Change in volume per atom and distance to the site's neighbours of point defects in crystals that contain nitrogen

For 16 point defects in crystals that contain nitrogen, the change in volume per atom and distance to the site's neighbours were calculated with PET-MAD-S 1.6 using UPET, and the results are collected below.

\begin{tabular}{lrrrr}
\hline
crystal & crystal structure & defect & change in volume (\%) & mean distance to neighbours (Å) \\
\hline
Ga2PN & R3m & C-doped, cell of 28 atoms & -3.91 & 1.96 \\
Zr2Hf3N5 & R-3m & Ti-doped, cell of 30 atoms & -1.06 & 2.23 \\
YSc2In2N5 & R3m & 16.7\% Ti & -0.67 & 2.18 \\
TaNb2N3 & Cm & 16.7\% W & -0.58 & 2.20 \\
Hf2Nb3WN6 & P3m1 & 8.33\% Ta & -0.03 & 2.19 \\
VWN2 & P-6m2 & 5.56\% O & 0.25 & 2.16 \\
ZrHfN2 & P-6m2 & 5.56\% C & 0.38 & 2.27 \\
Nb2CN & Pm & 12.5\% B & 0.47 & 2.24 \\
TaNbN2 & Imm2 & 11.1\% Zr & 0.69 & 2.28 \\
VMo3N4 & P-3m1 & 6.25\% F, −1\% biaxial strain in the (0001) plane & 1.20 & 2.31 \\
Zr4Al2CN & P-3m1 & P-doped, cell of 32 atoms & 2.20 & 2.44 \\
Nb2N & P-31m & Bi-doped, cell of 27 atoms & 2.52 & 2.53 \\
Ti3Nb2CN4 & Cm & Bi-doped, cell of 30 atoms & 3.06 & 2.35 \\
Zr2HfTi3N6 & Cm & 8.33\% S & 4.47 & 2.42 \\
Ti3CN2 & P-3m1 & 25\% P & 8.91 & 2.54 \\
Ga6AsN5 & P3m1 & 16.7\% Sn & 9.33 & 2.39 \\
\hline
\end{tabular}

As a rule, the distance to the site's neighbours and the change in volume per atom go up together here, though not in every case. Ti-doped Zr2Hf3N5 does not fit this tendency. Its distance to the site's neighbours is larger than that of VWN2 with 5.56% O (2.23 Å against 2.16 Å), yet its change in volume per atom is smaller (-1.06 % against 0.25 %).